Point defects in crystals that contain chromium, maximum shift of a host atom, defect formation energy, maximum atomic spin moment and outward shift of the neighbours

Calculated maximum shift of a host atom, defect formation energy, maximum atomic spin moment and outward shift of the neighbours of 8 point defects in crystals that contain chromium are given below. Method: PBE. Program: unnamed code.

```
crystal     crystal structure                                                                       defect  max. shift of a host atom (Å)  defect formation energy (eV)  max. spin moment of an atom (μB)  mean outward shift of neighbours (Å)
CrAl3Cd2S8               R-3m                          S vacancy (next to 3 Al and 1 Cd), cell of 27 atoms                            1.1                           2.8                             2.689                                -0.226
CrAgSe2                   R3m  Ag-on-Cr antisite, +1% biaxial strain in the (0001) plane, cell of 28 atoms                            0.8                           1.8                             2.770                                 0.171
Cr2CdS4                spinel                                                 Cr vacancy, cell of 27 atoms                            0.3                           3.9                             2.707                                 0.175
NaLiCr2O4                 P-1                                                 Cr vacancy, cell of 31 atoms                            0.2                           3.6                             2.292                                 0.158
CrSb2                  I4/mcm                                          Sb-on-Cr antisite, cell of 24 atoms                            0.2                           1.4                             2.536                                 0.143
HfTiCrN3                 Imm2                                                 Cr vacancy, cell of 29 atoms                            0.1                           0.0                             2.052                                 0.111
HfTaCr4N6                P3m1                                          Cr-on-Ta antisite, cell of 48 atoms                            0.1                           1.0                             1.749                                -0.051
Ti4CrFe2Ni                R3m                                          Cr-on-Ni antisite, cell of 32 atoms                            0.0                           0.9                             1.458                                -0.001
```

In most cases, the larger the maximum atomic spin moment, the larger the maximum shift of a host atom. One exception: the Ag-on-Cr antisite in CrAgSe2, with maximum atomic spin moment 2.770 μB, has a maximum shift of a host atom of 0.8 Å, while the S vacancy in CrAl3Cd2S8, with maximum atomic spin moment 2.689 μB, has 1.1 Å. So the Ag-on-Cr antisite in CrAgSe2 has the larger maximum atomic spin moment but its maximum shift of a host atom is smaller. All defects are neutral, and their energies are for atom exchange with the pure elements.